The following data cover 6 crystals with the cubic perovskite structure. Their formation energy, density, lattice parameter a and minimum direct gap were calculated with TM, using VASP.

```
crystal  formation energy (eV/atom)  density (g/cm³)  a (Å)  minimum direct gap (eV)
BaTiO3                        -3.28             6.05   4.00                    2.016
HfGeO3                        -2.23             7.38   4.07                    1.845
ZrGeO3                        -2.12             5.07   4.11                    1.794
TiGeO3                        -2.09             4.84   3.87                    2.091
GeSiO3                        -1.87             5.39   3.58                    2.401
GeSnO3                        -1.15             6.09   4.03                    2.419
```

The values of minimum direct gap span the interval between ZrGeO3, with 1.794 eV, and GeSnO3, with 2.419 eV. On the whole, a higher formation energy goes with a larger minimum direct gap. The tendency does not hold for ZrGeO3 and BaTiO3. Here the crystal with the higher formation energy, ZrGeO3 (-2.12 eV/atom against -3.28 eV/atom), has the smaller minimum direct gap (1.794 eV against 2.016 eV).